**Crystals of four elements: elastic constant C11, longitudinal speed of sound and elastic constant C13**

The table below lists the elastic constant C11, longitudinal speed of sound and elastic constant C13 of 11 crystals of four elements, as calculated with SevenNet-l3i5 in SevenNet.

| crystal | structure | C11 (GPa) | longitudinal speed of sound (km/s) | C13 (GPa) |
|---|---|---|---|---|
| ZrHfCO | P3m1 | 321.41 | 5.5 | 149.63 |
| HfTiCO | R3m | 317.54 | 5.6 | 115.73 |
| LuScAl2O6 | P3m1 | 292.38 | 5.4 | 34.04 |
| CaSc2HfO6 | R3 | 270.51 | 6.8 | 90.92 |
| Zn2GePbO6 | R3 | 269.64 | 5.7 | 103.16 |
| TiMn2SnO6 | R3 | 255.89 | 6.5 | 102.97 |
| ZnIn2SnO6 | R-3 | 227.49 | 5.4 | 67.44 |
| Ti2RuBiO6 | R3 | 209.69 | 5.3 | 123.54 |
| RbLaHf2S6 | P4/mmm | 152.67 | 4.9 | 43.87 |
| Zr4Ti4Ag3Hg | I4mm | 144.49 | 4.3 | 87.82 |
| ZnHgTeSe | R3m | 66.45 | 3.1 | 25.75 |

The elastic constant C11 is highest for ZrHfCO, which reaches 321.41 GPa, and lowest for ZnHgTeSe, which has 66.45 GPa. A higher longitudinal speed of sound is generally accompanied by a higher elastic constant C11 in this table. One exception is CaSc2HfO6. Its longitudinal speed of sound of 6.8 km/s exceeds the 5.5 km/s of ZrHfCO, while its elastic constant C11, at 270.51 GPa, is lower than that of ZrHfCO, at 321.41 GPa. The tendency also fails for TiMn2SnO6 compared with LuScAl2O6. The longitudinal speed of sound of TiMn2SnO6 is higher, 6.5 km/s as opposed to 5.4 km/s, yet TiMn2SnO6 has the lower elastic constant C11, 255.89 GPa as against 292.38 GPa. The 8 crystals that contain oxygen have a mean elastic constant C11 of 270.57 GPa, the others one of 121.20 GPa. Calculations of this kind leave open whether every one of these crystals can be made, and some of them exist only on paper.